Table of effective hole mass, minimum direct gap and effective electron mass for crystals of space group I4/mmm

For 6 crystals of space group I4/mmm, effective hole mass, minimum direct gap and effective electron mass were calculated with LDA in GPAW 26.7.0 and are given in the table. Before these calculations, the structures had been relaxed with PBEsol.

```
crystal     hole mass (mₑ)  minimum direct gap (eV)  electron mass (mₑ)
Mg3H2Cl4              0.83                      3.5                 0.6
Ba2MgI2Cl4            1.23                      3.4                 0.4
BaO2                  2.92                      2.0                 0.5
Li2PdH4               1.09                      2.0                 0.3
Na2PtH4               1.88                      2.0                 0.5
Mg4CI4                0.51                      0.6                 0.1
```

In most pairs of crystals, the one with the larger minimum direct gap also had the larger effective electron mass. Against this tendency, Ba2MgI2Cl4 had a larger minimum direct gap than BaO2 (3.4 eV and 2.0 eV) but a smaller effective electron mass (0.4 mₑ and 0.5 mₑ). At the top of the range in minimum direct gap stood Mg3H2Cl4 with 3.5 eV, and at the bottom Mg4CI4 with 0.6 eV.